## Crystals of three elements: minimum optical phonon frequency, elastic constant C44 and transverse speed of sound

Here we look at 10 crystals of three elements. Their minimum optical phonon frequency, elastic constant C44 and transverse speed of sound were calculated with MACE-MPA-0+D3(BJ) in MACE and are given in the table.

| crystal | structure | min. optical phonon at Γ (cm⁻¹) | C44 (GPa) | transverse speed of sound (km/s) |
|---|---|---|---|---|
| In4Sb3P | P-43m | 39 | 26 | 1.8 |
| Zn5TeC2 | P-62m | 36 | 9 | 1.8 |
| Y4As2S3 | P-6m2 | -44 | 25 | 2.4 |
| NbAlC2 | P6_3mc | 69 | 41 | 3.1 |
| AlGaS3 | R32 | 85 | 28 | 3.2 |
| SrLi4N2 | I4_1/amd | 67 | 15 | 3.2 |
| GaInO3 | R3c | 130 | 69 | 3.3 |
| MgGeO3 | R-3c | 29 | 53 | 3.8 |
| Sr2SiO4 | I4/mmm | 146 | 79 | 4.1 |
| B6As5N | P31m | 148 | 69 | 4.1 |

The highest minimum optical phonon frequency belongs to B6As5N (148 cm⁻¹). The lowest minimum optical phonon frequency belongs to Y4As2S3 (-44 cm⁻¹). On the whole, the minimum optical phonon frequency goes up with the elastic constant C44: where the elastic constant C44 is higher, the minimum optical phonon frequency tends to be higher too.

Not every pair fits. MgGeO3 has an elastic constant C44 of 53 GPa and SrLi4N2 one of 15 GPa, so the elastic constant C44 of MgGeO3 is higher, but the minimum optical phonon frequency of MgGeO3 is lower: 29 cm⁻¹, compared with 67 cm⁻¹ for SrLi4N2. The tendency does not hold for Y4As2S3 and Zn5TeC2 either. The elastic constant C44 is higher for Y4As2S3 (25 GPa) than for Zn5TeC2 (9 GPa), but the minimum optical phonon frequency of Y4As2S3 is lower, -44 cm⁻¹ as opposed to 36 cm⁻¹.

A short word on reading the phonon frequencies below: where a value is negative, the frequency is in fact imaginary, which means the structure is unstable in this form.